Calculated change in volume per atom, distance to the site's neighbours and maximum gap near the Fermi level of arsenic-doped crystals that contain phosphorus

Below are the change in volume per atom, distance to the site's neighbours and maximum gap near the Fermi level of 12 arsenic-doped crystals that contain phosphorus, all calculated in VASP at the PBE level.

| crystal | crystal structure | defect | change in volume (%) | mean distance to neighbours (Å) | max. gap near the Fermi level (eV) |
|---|---|---|---|---|---|
| SnP2O7 | P-1 | As-doped, cell of 40 atoms | 2.6 | 2.28 | 1.22 |
| ScPO4 | I4_1/amd | As-doped, cell of 36 atoms | 2.0 | 1.70 | 4.04 |
| LiPF6 | R-3 | As-doped, +3% biaxial strain in the (0001) plane, cell of 32 atoms | 1.3 | 1.77 | 5.10 |
| AlGa2B2P5 | R3m | As-doped, cell of 30 atoms | 1.0 | 2.38 | 0.58 |
| AlGaIn4P6 | Pm | As-doped, cell of 24 atoms | 1.0 | 2.58 | 0.75 |
| Al2GaBP4 | Pm | As-doped, cell of 32 atoms | 0.9 | 2.10 | 0.83 |
| Ga3In2P5 | Imm2 | As-doped, cell of 30 atoms | 0.8 | 2.49 | 0.83 |
| Al2SbP | Ima2 | As-doped, cell of 32 atoms | 0.8 | 2.52 | 0.31 |
| InP | zinc blende | As-doped, cell of 32 atoms | 0.7 | 2.65 | 0.37 |
| AlP | wurtzite | As-doped, cell of 36 atoms | 0.7 | 2.45 | 1.93 |
| GaP | I-4m2 | As-doped, +2.4% biaxial strain in the (001) plane, cell of 32 atoms | 0.5 | 2.48 | 1.15 |
| TlSbPF | R3m | As-doped, cell of 28 atoms | -0.7 | 2.43 | 0.64 |

The maximum gap near the Fermi level is largest for As-doped LiPF6, at 5.10 eV, and smallest for As-doped Al2SbP, at 0.31 eV. The distance to the site's neighbours mostly falls as the maximum gap near the Fermi level rises: a larger maximum gap near the Fermi level tends to come with a smaller distance to the site's neighbours. Compare As-doped Ga3In2P5 and As-doped AlGa2B2P5: the maximum gap near the Fermi level is 0.83 eV against 0.58 eV, so larger for As-doped Ga3In2P5, but the distance to the site's neighbours of As-doped Ga3In2P5, 2.49 Å, is larger than the 2.38 Å of As-doped AlGa2B2P5.